## Computed band gaps of selected crystals that contain silver

The following entries cover 10 crystals that contain silver. Their band gaps are calculated values, obtained with SCAN+rVV10 in VASP 6.6.1. Structural relaxation had been carried out earlier with r2SCAN. The mean atomic mass requires no calculation beyond the formula itself.

<table>
<tr><th>crystal</th><th>band gap (eV)</th><th>mean atomic mass (u)</th></tr>
<tr><td>CdAg2SiS4 (I-42m)</td><td>1.305</td><td>61</td></tr>
<tr><td>Ca2AgAu3Si2S8 (P2)</td><td>1.226</td><td>68</td></tr>
<tr><td>BeAg2SnSe4 (I-4)</td><td>0.735</td><td>82</td></tr>
<tr><td>KMnAgCl6 (P312)</td><td>0.679</td><td>46</td></tr>
<tr><td>CdAg2SnSe4 (I-4)</td><td>0.174</td><td>95</td></tr>
<tr><td>AgGePS (R3m)</td><td>0.000</td><td>61</td></tr>
<tr><td>CuAg3Ge4P4S4 (R3m)</td><td>0.000</td><td>58</td></tr>
<tr><td>CdAg2SnSe4 (Aem2)</td><td>0.000</td><td>95</td></tr>
<tr><td>GaCd2AgO4 (Aem2)</td><td>0.000</td><td>58</td></tr>
<tr><td>AlInAg2Se4 (P2_1)</td><td>0.000</td><td>84</td></tr>
</table>

No consistent connection between the mean atomic mass and the band gap can be seen among these crystals.